# Surface energy and band gap of films that contain oxygen: calculated values

The table lists the surface energy and band gap of 9 films that contain oxygen, calculated with PBEsol+D3 in SIESTA.

| crystal | crystal structure | film | surface energy (J/m²) | band gap (eV) |
|---|---|---|---|---|
| Zn2CdO3(110) | Cmc2_1 | 10.1 Å | 1.434 | 0.92 |
| LaAuO2(11-20) | R-3m | 7.8 Å | 1.102 | 2.58 |
| CdO(11-20) | wurtzite | 9.1 Å | 1.201 | 0.65 |
| Si2N2O(010) | Cmc2_1 | 8.3 Å | 2.497 | 2.99 |
| GeO2(0001) | P3_121 | 7.5 Å | 1.114 | 2.56 |
| ZnO(110) | zinc blende | 9.7 Å | 1.597 | 1.37 |
| In2O3(0001) | R-3c | 9.7 Å | 1.449 | 1.45 |
| K2Zn6O7(100) | P4_2/mnm | 10.8 Å | 1.134 | 1.22 |
| In2Ge2O7(110) | C2/m | 5.3 Å | 1.252 | 1.49 |

In this table, the surface energy and the band gap show no clear relation.